This table holds linear thermal expansion coefficient at 300 K, Grüneisen parameter, volume per atom and entropy at 298 K of 13 crystals of space group P-4m2, all worked out by calculation in UPET 0.3.1 with PET-OMAD-S.

```
crystal,linear thermal expansion at 300 K (×10⁻⁶/K),Grüneisen parameter at 300 K,volume per atom (Å³),entropy at 298 K (J/(K·mol of atoms))
SiSnC2,3,0.74,12.88,14.8
B2SbP,4,0.85,14.37,16.1
Be2SeS,7,0.83,15.49,18.6
Li2Al2SiGe,13,1.19,17.33,22.9
Al4AsP3,3,0.45,21.04,23.2
Ge3C,8,1.18,16.80,24.2
AlGa2InP4,4,0.59,21.46,27.3
GaIn3P4,5,0.65,24.02,31.1
Li2ZnCdAs2,19,1.49,18.52,32.5
Mg2Cu2SnSb,18,1.81,19.37,34.2
Mg2TeSe,2,0.15,29.59,37.0
GaIn3As4,8,0.83,26.83,38.3
Zn4Te3Se,11,1.08,26.54,40.0
```

A larger volume per atom tends to go with a higher entropy at 298 K, though not in every case. Al4AsP3 goes against this. Its volume per atom is larger than that of Li2ZnCdAs2 (21.04 Å³ against 18.52 Å³), yet its entropy at 298 K is lower (23.2 J/(K·mol of atoms) against 32.5 J/(K·mol of atoms)).

AlGa2InP4 is another exception. It has the larger volume per atom (21.46 Å³ against 19.37 Å³ for Mg2Cu2SnSb), yet its entropy at 298 K is lower, at 27.3 J/(K·mol of atoms) against 34.2 J/(K·mol of atoms). Mean volume per atom: 24.10 Å³ for the 3 crystals that contain indium, 19.19 Å³ for the rest.